**Density and volume per atom of crystals of space group Pmm2**

For 15 crystals of space group Pmm2, the table gives the density and volume per atom that SevenNet-l3i5 calculations in SevenNet 0.13.0 yield. We take the mean atomic mass from the chemical formula. No calculation is needed for it.

| crystal | density (g/cm³) | volume per atom (Å³) | mean atomic mass (u) |
|---|---|---|---|
| Zn4PdPt3 | 13.27 | 14.91 | 119.1 |
| Ag3Sb | 9.09 | 20.34 | 111.3 |
| SrHf2PbO6 | 8.61 | 14.42 | 74.8 |
| ZrHf2NbO8 | 8.11 | 11.42 | 55.8 |
| ZrHf2TiO8 | 7.78 | 11.10 | 52.0 |
| TiMoSnC | 6.42 | 17.75 | 68.6 |
| Sr2TaBiO6 | 6.42 | 17.11 | 66.1 |
| W3SeO12 | 6.13 | 13.94 | 51.4 |
| MgZnHg2Se4 | 5.97 | 28.06 | 100.8 |
| GeSn | 5.44 | 29.20 | 95.7 |
| Ga4Sb3As | 5.35 | 27.90 | 89.9 |
| Sr2AlGaGe2 | 4.49 | 25.70 | 69.5 |
| Al5GaAs6 | 3.83 | 23.66 | 54.5 |
| Na3Sb | 2.78 | 28.48 | 47.7 |
| Ca3AsP | 2.30 | 32.61 | 45.2 |

The smallest volume per atom belongs to ZrHf2TiO8 (11.10 Å³), the largest volume per atom to Ca3AsP (32.61 Å³). The volume per atom and the density tend to move in opposite directions: a larger volume per atom usually comes with a lower density. Compare Ag3Sb with W3SeO12: the volume per atom is 20.34 Å³ for Ag3Sb and 13.94 Å³ for W3SeO12, while the density is 9.09 g/cm³ and 6.13 g/cm³. So the crystal with the larger volume per atom here has the higher density. Ag3Sb takes up more volume per atom than W3SeO12, yet it is the denser of the two. The reason lies in the mean atomic mass, which is 111.3 u for Ag3Sb and 51.4 u for W3SeO12. The 5 crystals that contain oxygen have a mean volume per atom of 13.60 Å³, the others a mean of 24.86 Å³.